## Crystals that contain oxygen: degree of spin polarisation near the Fermi level, density of states near the Fermi level and maximum atomic spin moment

We ran r2SCAN calculations in VASP for 13 crystals that contain oxygen, and the table gives their degree of spin polarisation near the Fermi level, density of states near the Fermi level and maximum atomic spin moment. The geometries were taken from an earlier relaxation with PBE. The column for mean atomic mass is taken from the formula, not from the calculations.

| crystal | structure | degree of spin polarisation (%) | mean atomic mass (u) | DOS within 0.2 eV of the Fermi level (states/eV per atom) | max. spin moment of an atom (μB) |
|---|---|---|---|---|---|
| MnZnTeO | P3m1 | 53.43 | 66 | 0.059 | 4.5 |
| Sr2MnO3 | Immm | 4.05 | 46 | 0.100 | 3.5 |
| TiRuPb2O6 | Pmm2 | 79.12 | 66 | 0.139 | 1.4 |
| InNiO3 | P4mm | 84.95 | 44 | 0.157 | 0.8 |
| KTiTeO | Pmm2 | 52.03 | 58 | 0.193 | 0.9 |
| SrRuO3 | Imma | 97.64 | 47 | 0.263 | 1.5 |
| BaSrRu2O6 | Imm2 | 77.88 | 52 | 0.270 | 1.4 |
| LuScTi2O6 | P-3m1 | 57.43 | 41 | 0.456 | 0.3 |
| CoIrBi2O6 | P4mm | 84.83 | 77 | 0.539 | 2.7 |
| FeO | rock salt | 99.63 | 36 | 0.638 | 3.7 |
| LaTaVO6 | P312 | 100.00 | 52 | 0.726 | 1.0 |
| CuSO4 | F-43m | 99.99 | 27 | 0.869 | 0.7 |
| SmTiSO2 | P4/mmm | 86.59 | 52 | 1.059 | 5.3 |

The degree of spin polarisation near the Fermi level and the density of states near the Fermi level tend to rise together: a higher degree of spin polarisation near the Fermi level usually comes with a higher density of states near the Fermi level. InNiO3 and LuScTi2O6 go against this. The degree of spin polarisation near the Fermi level is 84.95 % for InNiO3 and 57.43 % for LuScTi2O6, while the density of states near the Fermi level is 0.157 states/eV per atom for InNiO3 and 0.456 states/eV per atom for LuScTi2O6, so InNiO3 has the lower density of states near the Fermi level despite its higher degree of spin polarisation near the Fermi level. The degree of spin polarisation near the Fermi level ranges from 4.05 % for Sr2MnO3 up to 100.00 % for LaTaVO6. Compare InNiO3 and SmTiSO2. Their degrees of spin polarisation near the Fermi level are nearly equal (84.95 % against 86.59 %), yet the density of states near the Fermi level of InNiO3 is 0.157 states/eV per atom and that of SmTiSO2 is 1.059 states/eV per atom.